For 7 crystals that contain barium we have calculated the band gaps with optB88-vdW, using Quantum ESPRESSO 7.5, and the results are collected in the following table. All crystal structures were first relaxed with a different method, namely PBEsol, and then used in these calculations. The mean atomic mass in the table is not a result of the calculations. It follows directly from the formula.

\begin{tabular}{lrrr}
\hline
crystal & structure & mean atomic mass (u) & band gap (eV) \\
\hline
BaSrHN & Cm & 59.99 & 1.9 \\
Ba2HN & P-3m1 & 72.42 & 1.5 \\
Ba4GeTe4Se & R3m & 121.13 & 0.8 \\
K3BaSe2Br & P4/mmm & 70.35 & 0.7 \\
K3BaSe2I & P4/mmm & 77.07 & 0.7 \\
Ba2Ag2SbP & P-6m2 & 107.19 & 0.0 \\
Ba2Ag2BiP & P-6m2 & 121.73 & 0.0 \\
\hline
\end{tabular}

The band gap tends to run against the mean atomic mass. Crystals whose mean atomic mass is higher mostly show a smaller band gap, though not in every case. The tendency does not hold for Ba4GeTe4Se and K3BaSe2Br. Here the crystal with the higher mean atomic mass, Ba4GeTe4Se (121.13 u against 70.35 u), has the larger band gap: 0.8 eV against 0.7 eV. A similar mean atomic mass does not mean a similar band gap, as Ba4GeTe4Se and Ba2Ag2BiP show. Their mean atomic mass is 121.13 u and 121.73 u, their band gap 0.8 eV and 0.0 eV.